For 9 crystals that contain zirconium I ran SevenNet-0+D3(BJ) calculations in SevenNet. The table shows the resulting maximum zone-centre phonon frequency without LO shift and volume per atom.

\begin{tabular}{lrrr}
\hline
crystal & structure & max. phonon at Γ, no LO shift (cm⁻¹) & volume per atom (Å³) \\
\hline
Sc2ZrSiO7 & Cmc2\_1 & 964 & 11.2 \\
Mg4Zr2SiSnN8 & P1 & 786 & 13.2 \\
Y4Zr3HfO14 & R-3m & 784 & 13.2 \\
MgZr2O5 & Cmcm & 690 & 13.7 \\
Sr2ZrSnO6 & Amm2 & 761 & 14.1 \\
BaZr2O5 & C2/m & 772 & 15.5 \\
Zr3N4 & I-43d & 728 & 16.2 \\
Zr2TeO3 & Pmm2 & 722 & 19.6 \\
ZrHf2S6 & R-3 & 338 & 21.6 \\
\hline
\end{tabular}

In general, the volume per atom goes down as the maximum zone-centre phonon frequency without LO shift goes up. Where the maximum zone-centre phonon frequency without LO shift is higher, the volume per atom tends to be smaller. I'd point to BaZr2O5 and MgZr2O5 as one exception. The maximum zone-centre phonon frequency without LO shift is 772 cm⁻¹ for BaZr2O5 and 690 cm⁻¹ for MgZr2O5, while the volume per atom is 15.5 Å³ for BaZr2O5 and 13.7 Å³ for MgZr2O5, so the volume per atom of BaZr2O5 is larger despite its higher maximum zone-centre phonon frequency without LO shift. I get the largest volume per atom for ZrHf2S6, 21.6 Å³, and the smallest volume per atom for Sc2ZrSiO7, 11.2 Å³.